Calculated transverse speed of sound and maximum zone-centre phonon frequency without LO shift of 15 crystals that contain arsenic (MACE-MPA-0, MACE 0.3.16). The formula alone gives the mean atomic mass. It is not a calculated result.

<table>
<tr><th>crystal</th><th>structure</th><th>mean atomic mass (u)</th><th>transverse speed of sound (km/s)</th><th>max. phonon at Γ, no LO shift (cm⁻¹)</th></tr>
<tr><td>Li2TaAsO6</td><td>R-3</td><td>36.6</td><td>4.2</td><td>827.37</td></tr>
<tr><td>HgSiAsN</td><td>P3m1</td><td>79.4</td><td>1.6</td><td>805.32</td></tr>
<tr><td>Al2Ga6As7N</td><td>P3m1</td><td>63.2</td><td>2.4</td><td>648.35</td></tr>
<tr><td>Ga3InAsN3</td><td>Amm2</td><td>55.1</td><td>2.5</td><td>499.71</td></tr>
<tr><td>GaB3SbAs3</td><td>Pmm2</td><td>56.1</td><td>2.9</td><td>468.76</td></tr>
<tr><td>In6As3P2N</td><td>P31m</td><td>82.5</td><td>2.1</td><td>425.59</td></tr>
<tr><td>Mg3Si2GeAs6</td><td>P31m</td><td>54.3</td><td>1.9</td><td>404.63</td></tr>
<tr><td>Al2Ga2SbAs3</td><td>Pm</td><td>67.5</td><td>2.6</td><td>329.01</td></tr>
<tr><td>TaCrWAsP2</td><td>Cm</td><td>92.3</td><td>3.2</td><td>310.89</td></tr>
<tr><td>CsMg4As2P</td><td>P4/mmm</td><td>51.4</td><td>2.1</td><td>278.18</td></tr>
<tr><td>Cd3AsP</td><td>Cmme</td><td>88.6</td><td>1.7</td><td>244.27</td></tr>
<tr><td>Ga2AgAsSe2</td><td>I-4m2</td><td>80.0</td><td>1.8</td><td>242.25</td></tr>
<tr><td>ZnIrAs2</td><td>R3m</td><td>101.9</td><td>1.0</td><td>231.69</td></tr>
<tr><td>Mn4Bi3As</td><td>P-6m2</td><td>115.2</td><td>1.7</td><td>215.24</td></tr>
<tr><td>Ba2CaAs2</td><td>Cmc2_1</td><td>92.9</td><td>1.8</td><td>197.57</td></tr>
</table>

Crystals with a higher mean atomic mass mostly have a lower maximum zone-centre phonon frequency without LO shift. Compared with CsMg4As2P, HgSiAsN has the higher mean atomic mass (79.4 u against 51.4 u), yet its maximum zone-centre phonon frequency without LO shift of 805.32 cm⁻¹ is higher than the 278.18 cm⁻¹ of CsMg4As2P. Mean maximum zone-centre phonon frequency without LO shift: 594.74 cm⁻¹ for the 4 crystals that contain nitrogen, 340.90 cm⁻¹ for the rest.